Listed below are the outward shift of the neighbours and maximum shift of a host atom of 17 point defects in crystals that contain oxygen, as calculated with LDA in the unnamed plane-wave code.

```
crystal     crystal structure                                                     defect  mean outward shift of neighbours (Å)  max. shift of a host atom (Å)
Na3ClO                  Pm-3m                               Cl vacancy, cell of 39 atoms                                   0.0                           0.05
Ga3InCu4O8               C2/m          Cu-on-Ga antisite (site 1 of 2), cell of 32 atoms                                   0.0                           0.07
LiNbO2               P6_3/mmc                        Li-on-Nb antisite, cell of 32 atoms                                   0.0                           0.07
HfMnO3                    R3c                        Hf-on-Mn antisite, cell of 40 atoms                                  -0.1                           0.10
Li2FeNiO4               I-4m2                 Li vacancy (site 1 of 2), cell of 31 atoms                                   0.0                           0.10
Hf3Ti3N4O6               Amm2  Hf-on-Ti antisite (next to 2 N and 4 O), cell of 48 atoms                                   0.1                           0.12
Hf2TiNbO8                C2/m  O vacancy (next to 1 Hf, 1 Nb and 1 Ti), cell of 35 atoms                                  -0.1                           0.20
Ba3GeO5                I4/mcm                 Ba vacancy (8-fold site), cell of 35 atoms                                   0.1                           0.21
Ti2NbWO8                   Pm                  O vacancy (site 4 of 8), cell of 23 atoms                                   0.0                           0.21
Ba3TiO5                I4/mcm                               Ti vacancy, cell of 35 atoms                                   0.2                           0.23
AlGa2InO6                  R3                               Al vacancy, cell of 39 atoms                                   0.2                           0.33
Mg2ZnCdO4                P3m1                               Zn vacancy, cell of 31 atoms                                   0.2                           0.39
CeO2                 I4_1/amd                               Ce vacancy, cell of 29 atoms                                   0.3                           0.40
La3LuO6                    Cm                 La vacancy (site 3 of 3), cell of 29 atoms                                   0.2                           0.59
Be5CdO6                    Cm                 Be vacancy (site 3 of 5), cell of 35 atoms                                   0.3                           0.64
La3YO6                     Cm                 La vacancy (site 2 of 3), cell of 29 atoms                                   0.3                           0.89
BaTaNb2O6                Amm2                               Nb vacancy, cell of 29 atoms                                   0.9                           2.18
```

- A larger outward shift of the neighbours usually goes with a larger maximum shift of a host atom in this table, with some exceptions.
- Not every pair follows this. The Cl vacancy in Na3ClO has a larger outward shift of the neighbours than the Hf-on-Mn antisite in HfMnO3, 0.0 Å against -0.1 Å, yet its maximum shift of a host atom is smaller: 0.05 Å against 0.10 Å.
- Of the entries, 3 contain barium. Their mean maximum shift of a host atom is 0.87 Å, while the remaining crystals average 0.30 Å.
- The largest maximum shift of a host atom in the table belongs to the Nb vacancy in BaTaNb2O6, at 2.18 Å, and the smallest to the Cl vacancy in Na3ClO, at 0.05 Å.